Net spin moments per atom of crystals that contain tungsten

The table below lists the net spin moments per atom of 8 crystals that contain tungsten, calculated with vdW-DF-C09 in SIESTA. All calculations used structures that had previously been relaxed with PBEsol. The mean atomic mass in the table is not a calculated result but follows directly from the chemical formula.

```
crystal,structure,mean atomic mass (u),net moment per atom (μB)
RuWO5,P4/mmm,52,0.166
RuWO5,P4/nmm,52,0.010
RuWO5,I4mm,52,0.008
Al6WMo,C2/m,55,0.015
Co7W,P4/mmm,75,0.981
CrWSe6,P4/nmm,89,0.104
MnW3,R-3m,152,0.300
FeW3,R-3m,152,0.541
```

The net spin moment per atom ranges from 0.008 μB for RuWO5 (I4mm) to 0.981 μB for Co7W. As a rule, though not without exceptions, a larger net spin moment per atom is accompanied by a higher mean atomic mass.

Against this tendency, RuWO5 (P4/mmm) has a larger net spin moment per atom than Al6WMo (0.166 μB and 0.015 μB) but a lower mean atomic mass (52 u and 55 u). The 3 crystals that contain oxygen have a mean net spin moment per atom of 0.061 μB, compared with 0.388 μB for the remaining ones.